**Calculated density of states near the Fermi level and work function of films that contain carbon**

For 11 films that contain carbon, the density of states near the Fermi level and work function were calculated with PBEsol using SIESTA, and the results are collected in the following table. Structural relaxation had been carried out with r2SCAN before the properties were calculated.

```
crystal           crystal structure   film  DOS within 0.2 eV of the Fermi level (states/eV per atom)  work function (eV)
ZrTi2CN2(110)                  I4mm  4.4 Å                                                       0.46                2.54
ZrTiCN(110)                  P4/mmm  4.5 Å                                                       0.36                2.76
NbVC(11-20)                    P3m1  7.5 Å                                                       0.77                2.99
TaNb2CN2(110)                  I4mm  6.6 Å                                                       0.53                3.09
Zr2TaSiC4(11-20)               P3m1  5.1 Å                                                       0.38                3.26
ScIn3C3(11-20)                P-6m2  9.5 Å                                                       0.37                3.35
V2SiC(11-20)                   R-3m  5.7 Å                                                       0.82                3.79
Hf2TiC3(110)                 I4/mmm  6.8 Å                                                       0.20                3.92
Nb2PC(11-20)               P6_3/mmc  6.5 Å                                                       0.58                4.00
YNiC2(010)                     Amm2  6.7 Å                                                       0.54                4.06
Ta2W2CN3(100)                  Imm2  5.8 Å                                                       0.49                4.28
```

The density of states near the Fermi level and the work function do not appear to be related in any consistent way for these crystals.